The following table gives calculated values for the minimum direct gaps of 13 crystals of two elements. The calculations were carried out in GPAW with HSE06@PBE. It should be mentioned that the crystal structures were taken from an earlier relaxation with PBE. The mean atomic mass is included for comparison. It is fixed by the formula and is not a computed result.

```
crystal  structure  minimum direct gap (eV)  mean atomic mass (u)
B6Sb          R-3m                     3.09                  26.7
Al2S3           Cc                     3.92                  30.0
CO2       P4_12_12                     9.19                  14.7
ZnO         P6_3mc                     2.36                  40.7
Na2Te     P6_3/mmc                     1.65                  57.9
SnSe2        I-42d                     2.08                  92.2
Sb2O3        P-3m1                     1.56                  58.3
PtS2         Fd-3m                     2.10                  86.4
MgO          Pm-3n                     4.45                  20.2
MgS      rock salt                     4.74                  28.2
SnO2        P6_322                     3.63                  50.2
Zn3P2     P4_2/nmc                     1.02                  51.6
ZnO       P4_2/mnm                     2.48                  40.7
```

When we compare mean atomic mass and minimum direct gap, we find that they tend to move in opposite directions: a higher mean atomic mass mostly goes with a smaller minimum direct gap. Not every crystal fits this picture. For SnSe2 the mean atomic mass is 92.2 u, which is higher than the 51.6 u of Zn3P2, but for Zn3P2 the minimum direct gap is 1.02 eV, and that of SnSe2, 2.08 eV, is larger. The minimum direct gap ranges from 1.02 eV for Zn3P2 to 9.19 eV for CO2.